For this report I calculated the minimum direct gap, shear modulus and bulk modulus of 12 crystals that contain oxygen, using PBE+D3(BJ) in SIESTA 5.4.2, and the results are gathered in the table below.

```
crystal  structure  minimum direct gap (eV)  shear modulus (GPa)  bulk modulus (GPa)
MgO      rock salt                     4.55                  135                 155
Mg3GeO4       Cmmm                     2.26                   89                 140
MgZnO2        R-3m                     2.93                   85                 156
Mg3HgO4       Cmmm                     1.22                   75                 145
MgZnO2       I-42d                     2.08                   42                 135
MgZnO2        P3m1                     1.89                   41                 130
MgZn6O7       Imm2                     1.10                   38                 146
InCuO2        R-3m                     0.56                   30                 121
Zn3CdO4      P-43m                     0.48                   30                 155
InAgO2        R-3m                     0.87                   24                 111
CaZn3O4      P-43m                     1.64                   19                 106
ZnSn3O4       Pmm2                     1.74                   15                  24
```

There is a general tendency for the minimum direct gap to be larger where the shear modulus is higher. InCuO2 and ZnSn3O4 are a case where the tendency fails, since InCuO2 has the higher shear modulus (30 GPa compared with 15 GPa) but a minimum direct gap that is smaller (0.56 eV compared with 1.74 eV).

Another case that does not fit is Zn3CdO4 against CaZn3O4. Although Zn3CdO4 has the higher shear modulus, at 30 GPa rather than 19 GPa, its minimum direct gap of 0.48 eV is smaller than the 1.64 eV calculated for CaZn3O4. MgO comes out with the largest minimum direct gap in the table, 4.55 eV, whilst Zn3CdO4 has the smallest minimum direct gap, 0.48 eV.